The table below gives change in volume per atom and maximum gap near the Fermi level for 9 point defects in crystals that contain nitrogen. All values were obtained from HSE06 calculations carried out in the unnamed plane-wave code.

```
crystal  crystal structure                      defect  change in volume (%)  max. gap near the Fermi level (eV)
TaNO                  C2/m  Re-doped, cell of 36 atoms                −0.201                                1.87
GeN2                  Pa-3                     3.12% F                 1.002                                3.50
Zn2PN3              Cmc2_1                    12.5% Sb                 2.816                                3.59
Zn3N2                 Ia-3  In-doped, cell of 40 atoms                 2.346                                0.55
InN               wurtzite  As-doped, cell of 48 atoms                −0.424                                0.48
Mg2AsN3             Cmc2_1   P-doped, cell of 48 atoms                 2.713                                3.50
AgCSN                 Pnnm  Sb-doped, cell of 64 atoms                 1.562                                1.96
Si3N4               P6_3/m                    4.17% Pb                 2.538                                4.27
Ge3N4               P6_3/m  Au-doped, cell of 42 atoms                 0.234                                1.34
```

As a rule, though not without exceptions, the crystals with the larger maximum gaps near the Fermi level also show the larger changes in volume per atom. Compared with In-doped Zn3N2, Re-doped TaNO has a larger maximum gap near the Fermi level (1.87 eV versus 0.55 eV) but a change in volume per atom that is smaller (−0.201 % versus 2.346 %), contrary to the general tendency. The maximum gap near the Fermi level ranges from 0.48 eV for As-doped InN to 4.27 eV for Si3N4 with 4.17% Pb.